### Volume per atom, density and maximum atomic spin moment for a set of crystals that contain copper

The following table gives volume per atom, density and maximum atomic spin moment for each of 7 crystals that contain copper, as calculated at the r2SCAN level in the unnamed plane-wave code.

| crystal | volume per atom (Å³) | density (g/cm³) | max. spin moment of an atom (μB) |
|---|---|---|---|
| Mg4CuO5 (I4/m) | 9.30 | 4.299 | 0.65 |
| MgCuO2 (P-6m2) | 10.82 | 4.597 | 0.34 |
| TiCu (CsCl type) | 14.37 | 6.438 | 0.67 |
| Ni3Cu (Cu3Au type) | 10.69 | 9.306 | 0.61 |
| MnCuAgSiTe4 (I-4) | 28.89 | 5.495 | 4.52 |
| Fe7Cu (Fm-3m) | 11.98 | 7.873 | 2.87 |
| MnInCu4 (P6_3mc) | 13.73 | 8.544 | 4.31 |

When the crystals are compared pairwise, the one with the larger volume per atom mostly has the larger maximum atomic spin moment too. Against this trend, MgCuO2 has a larger volume per atom than Mg4CuO5 (10.82 Å³ versus 9.30 Å³), and still the maximum atomic spin moment of MgCuO2 is smaller: 0.34 μB against 0.65 μB. Among these crystals, MnCuAgSiTe4 has the largest volume per atom (28.89 Å³), while Mg4CuO5 has the smallest (9.30 Å³).